Crystals that contain sulfur: effective electron mass and band gap

We calculate the effective electron mass and band gap of 20 crystals that contain sulfur with rVV10, running VASP, and collect the results in this table. We derive the mean atomic mass from the chemical formula, not from the calculations.

```
crystal            electron mass (mₑ)  mean atomic mass (u)  band gap (eV)
H4CSN2 (Pnma)                   1.522                   9.5          3.131
H4CSN2 (P2_12_12)               1.209                   9.5          2.932
H27C17S (P-1)                   4.136                   5.9          2.553
Pb4SO3 (Pm)                     0.789                 113.6          1.314
AgBP2S6 (C2)                    0.933                  37.3          1.065
Pd2SiGeS6 (Cm)                  0.447                  50.6          1.017
SnS (Pnma)                      0.215                  75.4          0.960
WS2 (P6_3/mmc)                  0.562                  82.7          0.947
Hf3SeS5 (R3)                    0.602                  86.1          0.901
VMnP2S6 (C2)                    1.522                  36.0          0.895
Si4Sn4Te9S3 (P1)                0.421                  91.6          0.853
ZnPbS2 (P6_3mc)                 0.308                  84.2          0.800
Pb2SO (Pmc2_1)                  0.432                 115.6          0.782
Ge4PbTe4S (R3m)                 0.233                 104.0          0.706
ScGeSb3S7 (P3m1)                0.257                  58.9          0.681
InGeSb3S7 (P3m1)                0.231                  64.8          0.538
GeSnSeS (Pmc2_1)                0.277                  75.6          0.535
GeSnS4 (P-3m1)                  0.402                  53.3          0.422
ZrPtS4 (C2/m)                   0.388                  69.1          0.375
PtS2 (CdI2 type)                0.266                  86.4          0.321
```

At 4.136 mₑ, the effective electron mass of H27C17S is the largest in the table. SnS sits at the other end with 0.215 mₑ. Crystals with a larger band gap mostly have a larger effective electron mass as well. SnS and GeSnS4 run against this tendency: SnS has the larger band gap (0.960 eV against 0.422 eV), yet its effective electron mass is smaller (0.215 mₑ against 0.402 mₑ). The tendency likewise fails for Ge4PbTe4S and ZrPtS4. With 0.706 eV, the band gap of Ge4PbTe4S is larger than the 0.375 eV of ZrPtS4, while the effective electron mass of Ge4PbTe4S is smaller, at 0.233 mₑ against 0.388 mₑ. The mean effective electron mass is 2.289 mₑ among the 3 crystals that contain carbon and 0.487 mₑ among the others.

Calculations of this kind cannot tell whether every crystal here can be made. Some of them exist only on paper.